Listed below are Young's modulus, mean nearest-neighbour distance and Poisson's ratio of 8 crystals that contain cadmium. All values were calculated with PET-MAD-S 1.6 using UPET.

| crystal | Young's modulus (GPa) | mean nearest-neighbour distance (Å) | Poisson's ratio |
|---|---|---|---|
| Cd6TeSeS4 (Cm) | 77.2 | 2.697 | 0.30 |
| Zn2Cd3TeSe4 (Cm) | 51.3 | 2.554 | 0.33 |
| Zn3Cd4Te7 (Imm2) | 44.4 | 2.720 | 0.32 |
| MgZnCdHgTe4 (Aem2) | 42.1 | 2.715 | 0.32 |
| Zn4CdSeS4 (Cm) | 74.9 | 2.364 | 0.32 |
| CdTe (rock salt) | 66.8 | 3.045 | 0.28 |
| Zn3Cd2TeSe4 (Imm2) | 57.5 | 2.543 | 0.32 |
| CdSb4 (P2_1/c) | 31.0 | 2.858 | 0.34 |

The highest Young's modulus is that of Cd6TeSeS4, at 77.2 GPa, and the lowest is that of CdSb4, at 31.0 GPa. Crystals with a higher Poisson's ratio mostly have a lower Young's modulus. Zn2Cd3TeSe4 and MgZnCdHgTe4 go against this tendency. The Poisson's ratio of Zn2Cd3TeSe4 is 0.33 and that of MgZnCdHgTe4 is 0.32, but the Young's modulus of Zn2Cd3TeSe4, 51.3 GPa, is higher than that of MgZnCdHgTe4, 42.1 GPa.